### Computed mean nearest-neighbour distance and density of selected crystals of space group R3m that contain phosphorus

This table holds calculated mean nearest-neighbour distance and density for 16 crystals of space group R3m that contain phosphorus. The calculations used GFN1-xTB as implemented in tblite. The column of mean atomic mass comes from the chemical formula alone. These calculations do not show whether all of these crystals can be made. Some exist only on paper.

| crystal | mean nearest-neighbour distance (Å) | mean atomic mass (u) | density (g/cm³) |
|---|---|---|---|
| In7SbAs5P | 2.6339 | 95.08 | 5.5 |
| GaIn6As6P | 2.5828 | 88.51 | 5.4 |
| In8SbAs2P5 | 2.5979 | 84.06 | 5.0 |
| AlIn3As3P | 2.5147 | 78.40 | 5.1 |
| Al2In5As5P2 | 2.5215 | 76.04 | 5.0 |
| Ga7Sb2As2P3 | 2.4902 | 69.60 | 4.7 |
| Al2In2As3P | 2.4623 | 67.42 | 4.7 |
| Ga4InAs2P3 | 2.4542 | 63.65 | 4.5 |
| Ga4As2PN | 2.3067 | 59.21 | 4.7 |
| Al3InAs2P2 | 2.4051 | 50.94 | 3.7 |
| Al3In2AsP4 | 2.4183 | 50.94 | 3.6 |
| Al7Sb2As2P3 | 2.4020 | 48.23 | 3.6 |
| Al7As6P | 2.4053 | 47.81 | 3.7 |
| Al3InP4 | 2.4174 | 39.96 | 2.9 |
| Al8AsP7 | 2.4006 | 31.72 | 2.5 |
| AlB4P4N | 1.9021 | 20.81 | 2.9 |

A higher mean atomic mass mostly goes with a larger mean nearest-neighbour distance in this table. Compare Ga4As2PN and Al3InP4: mean atomic mass 59.21 u against 39.96 u, mean nearest-neighbour distance 2.3067 Å against 2.4174 Å. Despite the higher mean atomic mass, Ga4As2PN has the smaller mean nearest-neighbour distance. For In7SbAs5P the mean nearest-neighbour distance is 2.6339 Å, the largest mean nearest-neighbour distance listed. For AlB4P4N it is 1.9021 Å, the smallest mean nearest-neighbour distance listed.